# Computed values of mean nearest-neighbour distance and density in elemental crystals

This table covers 16 elemental crystals. For each crystal it gives mean nearest-neighbour distance and density. The values come from PBEsol calculations run in GPAW 26.7.0.

```
crystal	structure	mean nearest-neighbour distance (Å)	density (g/cm³)
Ir	P6_3/mmc	2.708	22.71
Ir	bcc	2.664	21.94
Ta	Pm-3n	2.705	16.56
Cu	P4_132	2.423	8.99
Mn	P4_132	2.335	8.61
Cr	fcc	2.532	7.53
Sn	R-3m	3.030	7.13
Te	C2/m	3.093	6.84
Sn	P4_32_12	2.860	6.67
La	bcc	3.567	6.60
Ga	R-3m	2.535	5.27
Ba	P6/mmm	3.837	3.96
C	P4_32_12	1.563	3.61
S	Pmma	2.324	2.89
Al	Ia-3	2.538	1.94
Al	R-3m	2.610	1.93
```

The largest mean nearest-neighbour distance in the table is that of Ba, 3.837 Å. The smallest is that of C, 1.563 Å. The density does not follow the mean nearest-neighbour distance in any clear way here.